Computed volume per atom and minimum direct gap, crystals that contain tellurium

For 15 crystals that contain tellurium, the table shows volume per atom and minimum direct gap. These are results of rev-vdW-DF2 calculations run in VASP.

```
crystal      structure  volume per atom (Å³)  minimum direct gap (eV)
Pb3TeO6         P2_1/m                  18.2                     1.21
Al4TeSe2S         P3m1                  25.8                     1.19
Sc4GeTe7         P-3m1                  29.2                     0.99
WMoTe4           P-3m1                  25.4                     0.91
WTeSe             Pnnm                  23.1                     0.90
Mo4Te7Se            Cm                  24.8                     0.88
Mo4Te7Se            Pm                  24.8                     0.80
PbTe         rock salt                  34.6                     0.77
Bi6Te3Se4S2        P-1                  30.3                     0.69
Te2C              Cmce                  32.3                     0.55
Ge4Te3Se            Pm                  26.7                     0.51
Pb2TeSe         Pmn2_1                  32.2                     0.47
Ge4SnTe2S3         R3m                  24.1                     0.45
Mo4TeSe5S2        P3m1                  20.3                     0.41
Ga2InTeSe2          Cm                  28.5                     0.25
```

No clear pattern links the minimum direct gap to the volume per atom among these crystals. Of the crystals listed, Pb3TeO6 has the largest minimum direct gap (1.21 eV). The smallest belongs to Ga2InTeSe2 (0.25 eV).